Calculations with PET-MAD-S 1.6 in UPET 0.3.1 gave the density and bulk modulus shown here for 15 crystals of space group C2/m. The mean atomic mass is not a calculated result. It follows from the chemical formula.

```
crystal        density (g/cm³)  bulk modulus (GPa)  mean atomic mass (u)
Ta3NbC4                   12.7               248.1                    85
Ta3V2C5                   11.3               243.2                    70
Ta3Nb2C5                  11.7               237.7                    79
HfTiN2                     9.9               229.9                    64
Hf3Ti2N5                  10.7               228.8                    70
Sc2AlGa3In2N8              6.6               225.6                    42
RuWSi4                     8.3               181.4                    66
Nb3Mo5                     9.5               155.3                    95
Al2CuRh                    6.7               135.6                    55
Sr4AlSbO8                  5.5               123.2                    45
MgCd2C3N6                  4.1                94.6                    31
Sc8TeSe7                   5.1                85.5                    65
AlGaSe3                    4.9                64.2                    67
In2BiSbTe4                 6.7                31.1                   134
Na3Li3Br2Cl4               2.6                27.7                    33
```

The table shows a tendency for the density to be higher in crystals whose bulk modulus is higher. An exception is MgCd2C3N6: its bulk modulus is higher than that of In2BiSbTe4 (94.6 GPa against 31.1 GPa), but its density is lower (4.1 g/cm³ against 6.7 g/cm³). The bulk modulus is highest for Ta3NbC4 (248.1 GPa) and lowest for Na3Li3Br2Cl4 (27.7 GPa).